On the minimum direct gaps of crystals of four elements

The following table gathers calculated minimum direct gaps for 8 crystals of four elements. The calculations were performed in Quantum ESPRESSO at the revPBE level. The geometries used here are those obtained from an earlier relaxation with r2SCAN. The mean atomic mass is not a result of the calculations but follows directly from the chemical formula. Calculations of this kind do not reveal whether all of these crystals can actually be made, and some of them exist only on paper.

```
crystal     structure  mean atomic mass (u)  minimum direct gap (eV)
NaLaTi2O6       Fm-3m                 35.36                     1.90
K2CdSe2O6        R-3m                 40.41                     4.22
NaLaZr2O6       Fm-3m                 44.03                     2.42
NaLaZr2O6        Amm2                 44.03                     3.74
Ta2NbVO10          Pm                 47.55                     1.62
BaSrZr2O6      P4/mmm                 50.34                     3.59
Ba2BiSbO6       Fm-3m                 70.14                     2.99
Tl2CdSe2O6       R-3m                 70.46                     3.21
```

The minimum direct gap is largest for K2CdSe2O6, with 4.22 eV, and smallest for Ta2NbVO10, with 1.62 eV. No evident connection between the minimum direct gap and the mean atomic mass emerges from these values.